Computed gap between filled and empty levels and maximum atomic spin moment of point defects in crystals that contain oxygen

The table lists gap between filled and empty levels and maximum atomic spin moment for 10 point defects in crystals that contain oxygen, all calculated with PBEsol in the unnamed plane-wave code.

| crystal | crystal structure | defect | gap between filled and empty levels (eV) | max. spin moment of an atom (μB) |
|---|---|---|---|---|
| Mg3MnO4 | C2/m | Mg-on-Mn antisite, cell of 32 atoms | 1.40 | 4.03 |
| HfO2 | P4_2/nmc | 6.25% Fe | 0.90 | 2.99 |
| Al2GaInO6 | R3 | Mo-doped, cell of 40 atoms | 0.03 | 1.55 |
| MgPbO3 | R3c | Cu-doped, cell of 40 atoms | 0.00 | 0.68 |
| ZnMoO4 | P2/c | Cu-doped, cell of 24 atoms | 0.00 | 0.60 |
| Tl2O | – | 11.1% N, sheet | 0.09 | 0.53 |
| Ta3VO10 | Pm | 5% F | 0.04 | 0.33 |
| MgZnO2 | Pmc2_1 | Mg vacancy, cell of 31 atoms | 0.00 | 0.28 |
| Na6WSnO8 | P2 | Na vacancy (site 2 of 6), cell of 31 atoms | 0.00 | 0.24 |
| LiNbO3 | R3c | Ge-doped, cell of 40 atoms | 0.00 | 0.19 |

On the whole, maximum atomic spin moment and gap between filled and empty levels rise together. Where the maximum atomic spin moment is larger, the gap between filled and empty levels is mostly larger too. An exception is Cu-doped MgPbO3 against Ta3VO10 with 5% F. Its maximum atomic spin moment is larger (0.68 μB against 0.33 μB), yet its gap between filled and empty levels is smaller (0.00 eV against 0.04 eV). A further pair goes against the trend as well. Compared with Tl2O with 11.1% N, Mo-doped Al2GaInO6 has the larger maximum atomic spin moment, 1.55 μB against 0.53 μB, but its gap between filled and empty levels, at 0.03 eV, is smaller than the 0.09 eV of Tl2O with 11.1% N.